For 16 crystals that contain titanium, the net spin moments per atom were computed at the TPSS level with VASP. The table gives the results. Before these calculations, all structures were relaxed with a different method, PBE. The mean atomic mass listed here is derived from the formula rather than calculated.

| crystal | mean atomic mass (u) | net moment per atom (μB) |
|---|---|---|
| Ti3VO8 (Cm) | 26.9 | 0.083 |
| TiCrN2 (P4/mmm) | 32.0 | 0.616 |
| ZrTiCr2N4 (P4/mmm) | 37.4 | 0.655 |
| HfTi2VO8 (Cm) | 37.8 | 0.083 |
| TiV2WO8 (Pm) | 38.5 | 0.273 |
| TiV2WO8 (P2/m) | 38.5 | 0.282 |
| Sr2TiRuO6 (I4/m) | 42.0 | 0.200 |
| Ti3Co3Si2Ge (P-6) | 49.9 | 0.069 |
| Ba2TiRuO6 (P4/mmm) | 52.0 | 0.186 |
| TiBrCl (P4/nmm) | 54.4 | 0.667 |
| TiZn2 (P6_3/mmc) | 59.5 | 0.417 |
| TiVPb2O6 (P4/mmm) | 60.9 | 0.100 |
| TiMnPb2O6 (P4/mmm) | 61.3 | 0.301 |
| TiFe6Ge6 (P6/mmm) | 63.0 | 0.947 |
| TiTaNbCo9 (Amm2) | 71.0 | 0.490 |
| TiAlSb2 (P-4m2) | 79.6 | 0.249 |

The mean atomic mass and the net spin moment per atom show no clear relation in this table.